Table of maximum shift of a host atom and outward shift of the neighbours: selenium vacancies in crystals that contain sulfur

The table lists maximum shift of a host atom and outward shift of the neighbours for 8 selenium vacancies in crystals that contain sulfur, calculated with PBE+D3(BJ) in VASP 6.6.1.

```
crystal	crystal structure	defect	max. shift of a host atom (Å)	mean outward shift of neighbours (Å)
MoSeS	P3m1	Se vacancy (site 1 of 4), cell of 35 atoms	0.040	-0.030
ZrHfSe2S2	P3m1	Se vacancy (next to 3 Zr), cell of 23 atoms	0.056	0.055
Pt3Se4S2	P-3m1	Se vacancy (site 1 of 2), cell of 35 atoms	0.059	0.011
Hf4Se7S	Cm	Se vacancy (site 2 of 7), cell of 23 atoms	0.073	0.054
Hf4TeSe6S	Pm	Se vacancy (site 1 of 6), cell of 23 atoms	0.090	0.064
TaWSe3S	P3m1	Se vacancy (site 1 of 3), cell of 23 atoms	0.130	-0.105
TaWSe2S2	P-6m2	Se vacancy, cell of 23 atoms	0.133	-0.101
Nb2SeS3	P3m1	Se vacancy, cell of 23 atoms	0.381	0.142
```

Sorting by outward shift of the neighbours leaves the maximum shift of a host atom without a clear pattern. Averaged over the 3 crystals that contain hafnium, the outward shift of the neighbours is 0.058 Å. Over the remaining crystals it is −0.017 Å. Outward shift of the neighbours ranges from −0.105 Å for the Se vacancy in TaWSe3S to 0.142 Å for the Se vacancy in Nb2SeS3.